We calculated the density, mean nearest-neighbour distance, maximum zone-centre phonon frequency without LO shift and shear modulus of 18 crystals that contain tin. The calculations used PET-MAD-S 1.6 and were run in UPET 0.3.1.

```
crystal,density (g/cm³),mean nearest-neighbour distance (Å),"max. phonon at Γ, no LO shift (cm⁻¹)",shear modulus (GPa)
InAu3Sn4 (P-3m1),9.97,2.853,149.02,11.3
CdAg2Sn (P2_1/m),9.23,2.936,149.12,16.0
Ba4AlSn3 (Pmm2),4.93,3.274,198.00,16.5
NaSnBr2F (P4/mmm),3.48,2.799,154.33,8.8
Li6WSnS8 (P-42m),2.28,2.365,476.18,4.2
Si5GeSn2 (Cm),3.93,2.447,449.97,39.7
Sn3N4 (I-43d),6.52,2.055,718.44,44.7
PtSn3S8 (R-3m),4.86,2.480,328.65,29.2
InAg9SnBi (P3m1),10.07,2.962,136.17,16.5
Ag6SnBi (Pmm2),10.26,2.949,140.82,15.9
Si3GeSnC3 (Pmm2),4.79,2.011,802.03,94.1
AuHgSn8 (C222),8.46,2.916,130.04,9.9
Si4GeSn3 (P2),4.39,2.486,421.44,34.8
LiAg5Sn2 (Pm),8.77,2.921,304.29,22.9
Cs4SnS4 (P-43m),3.74,2.907,318.36,8.9
SiSnPb3 (R3m),7.14,2.788,282.67,15.2
BeSn2PbAs4 (I-4),5.69,2.464,432.92,3.9
SiGe2SnO8 (Immm),6.02,1.842,879.38,129.0
```

The maximum zone-centre phonon frequency without LO shift and the mean nearest-neighbour distance tend to move in opposite directions. A higher maximum zone-centre phonon frequency without LO shift usually comes with a smaller mean nearest-neighbour distance. Ba4AlSn3 and AuHgSn8 go against this. Ba4AlSn3 has a higher maximum zone-centre phonon frequency without LO shift (198.00 cm⁻¹ against 130.04 cm⁻¹), yet its mean nearest-neighbour distance is larger (3.274 Å against 2.916 Å).

LiAg5Sn2 and InAu3Sn4 also break the trend. LiAg5Sn2 has the higher maximum zone-centre phonon frequency without LO shift (304.29 cm⁻¹ against 149.02 cm⁻¹), but its mean nearest-neighbour distance is larger (2.921 Å against 2.853 Å). Of the crystals in the table, 4 contain germanium. They average 638.21 cm⁻¹ in maximum zone-centre phonon frequency without LO shift. The remaining crystals average 279.93 cm⁻¹. Of all crystals in the table, SiGe2SnO8 has the highest maximum zone-centre phonon frequency without LO shift and AuHgSn8 the lowest.